# Band gaps across a set of crystals of space group Pm that contain arsenic

Using FLEUR at the PBEsol level, we computed the band gaps of 6 crystals of space group Pm that contain arsenic. The table collects these results. The mean atomic mass is included for comparison. It is taken from the formula and does not depend on the calculations.

| crystal | band gap (eV) | mean atomic mass (u) |
|---|---|---|
| GaIn5Sb3AsP2 | 0.000 | 95 |
| SbAs3 | 0.000 | 87 |
| Al2GaInSbAs3 | 0.000 | 73 |
| Al3GaSb2As2 | 0.395 | 68 |
| AlGa3SbAs2P | 0.402 | 67 |
| AlGa3As2P2 | 1.210 | 56 |

In most cases, the crystal with the larger band gap has the lower mean atomic mass. Split the table into the 3 crystals that contain phosphorus and the rest. The mean band gap is 0.537 eV in the first group and 0.132 eV in the second.

As a rule, PBEsol gives band gaps that are smaller than those found in measurements.